**Crystals of three elements: calculated elastic constant C12, shear modulus, Debye temperature and refractive index**

The table contains 11 crystals of three elements. For each crystal it shows the elastic constant C12, shear modulus, Debye temperature and refractive index, calculated with PBEsol in Quantum ESPRESSO.

| crystal | C12 (GPa) | shear modulus (GPa) | elastic Debye temperature (K) | long-wavelength refractive index |
|---|---|---|---|---|
| LiPF6 (R-3) | −1.59 | 17 | 362 | 1.4 |
| Li3NbS4 (P-43m) | 1.41 | 7 | 207 | 1.8 |
| MgCdTe2 (P-4m2) | 23.81 | 13 | 168 | 2.7 |
| SrCa2P2 (P-3m1) | 36.23 | 24 | 322 | 2.6 |
| GaAl3N4 (P-4m2) | 47.31 | 116 | 806 | 2.2 |
| SrHfO3 (cubic perovskite) | 74.72 | 103 | 510 | 2.1 |
| MgSiN2 (I-42d) | 95.82 | 96 | 833 | 2.1 |
| YInN2 (R-3m) | 105.74 | 99 | 516 | 3.0 |
| ScInN2 (I-42d) | 122.86 | 44 | 395 | 2.6 |
| Ti2CN4 (P-3m1) | 165.39 | 28 | 422 | 3.2 |
| Hf2SN2 (P6_3/mmc) | 170.63 | 80 | 392 | 2.9 |

The table shows a tendency for the elastic constant C12 to increase with the refractive index. Some crystals do not fit this tendency. Compare MgCdTe2 and MgSiN2. MgCdTe2 has the higher refractive index, 2.7 against 2.1. Its elastic constant C12, however, is lower: 23.81 GPa against 95.82 GPa.

The refractive index is highest for Ti2CN4, at 3.2, and lowest for LiPF6, at 1.4. The mean refractive index is 2.7 for the 6 crystals that contain nitrogen and 2.1 for the crystals that do not.